The table below contains 11 films with (10-10) faces, together with their surface energy and mean nearest-neighbour distance as calculated in SevenNet with SevenNet-l3i5+D3(BJ).

```
crystal         crystal structure    film  surface energy (J/m²)  mean nearest-neighbour distance (Å)
CsCdBr3(10-10)           P6_3/mmc   6.6 Å                    0.1                                2.968
GaInS3(10-10)                 R32   3.7 Å                    0.2                                2.375
InSb(10-10)              wurtzite   3.9 Å                    0.4                                2.851
CdS(10-10)               wurtzite   7.2 Å                    0.5                                2.474
ZnTe(10-10)                P6_3mc  12.4 Å                    0.7                                2.582
GaP(10-10)               wurtzite   9.9 Å                    0.9                                2.324
AlP(10-10)               wurtzite  13.4 Å                    1.0                                2.334
ZnO(10-10)               wurtzite   5.7 Å                    1.1                                1.900
InN(10-10)               wurtzite   9.3 Å                    1.5                                2.113
AlN(10-10)               wurtzite  13.5 Å                    2.6                                1.853
Al5GaN6(10-10)               P31m   9.4 Å                    2.7                                1.852
```

In most cases, the crystals with a higher surface energy are those with a smaller mean nearest-neighbour distance. One exception concerns ZnTe(10-10) and GaInS3(10-10). The surface energy is higher for ZnTe(10-10) (0.7 J/m²) than for GaInS3(10-10) (0.2 J/m²), while the mean nearest-neighbour distance of ZnTe(10-10), at 2.582 Å, is larger than that of GaInS3(10-10), at 2.375 Å.